Computed band gap, formation energy and mean nearest-neighbour distance of crystals of space group I-4 that contain tellurium

The table covers 9 crystals of space group I-4 that contain tellurium. Their band gap, formation energy and mean nearest-neighbour distance were not measured but calculated, using PBEsol as implemented in VASP.

```
crystal     band gap (eV)  formation energy (eV/atom)  mean nearest-neighbour distance (Å)
AlTlHgTe4             0.2                     -0.2105                                2.703
Cu2SnPbTe4            0.0                     -0.0507                                2.652
VAlTe4                0.0                     -0.0764                                2.518
ZnAu2GeTe4            0.0                     -0.0888                                2.651
InTlTe5               0.3                     -0.1034                                2.870
CaGaInTe4             0.6                     -0.5916                                2.734
MgGa2Te4              1.3                     -0.4334                                2.656
LiZnPTe4              0.4                     -0.1811                                2.530
Mg4HgTe5              1.6                     -0.6786                                2.789
```

Where the formation energy was higher, the band gap was mostly smaller. InTlTe5 and AlTlHgTe4 did not fit this. The formation energy of InTlTe5 was higher (-0.1034 eV/atom against -0.2105 eV/atom), but its band gap, 0.3 eV, was larger than the 0.2 eV of AlTlHgTe4.